We calculated the volume per atom and density for 8 crystals of space group R3m that contain tellurium, using MACE-MPA-0+D3(BJ) in MACE 0.3.16, and collected the results in the table that follows. Unlike the other columns, the mean atomic mass follows from the formula alone.

```
crystal      volume per atom (Å³)  density (g/cm³)  mean atomic mass (u)
In4TeSe2S                   30.38              5.3                    97
Zn2Cd2TeSe3                 27.15              5.5                    90
GaSbTeSe2                   25.25              6.3                    95
InSbTeSe2                   27.50              6.3                   104
NbCu3Te3Se                  24.36              6.4                    93
HgZnTe2                     31.83              6.8                   130
BiSb3Te6                    32.12              6.9                   134
Bi2Sb2Te5Se                 31.83              7.2                   138
```

If you run down the column, BiSb3Te6 has the largest volume per atom at 32.12 Å³, and NbCu3Te3Se has the smallest at 24.36 Å³. There is a tendency here: where the mean atomic mass is higher, the volume per atom is usually larger too. Compare GaSbTeSe2 with Zn2Cd2TeSe3. The mean atomic mass is higher for GaSbTeSe2 (95 u against 90 u), but the volume per atom of GaSbTeSe2 is smaller (25.25 Å³ against 27.15 Å³).

Keep in mind that the calculations say nothing about whether each crystal can be made, and some of these exist only on paper.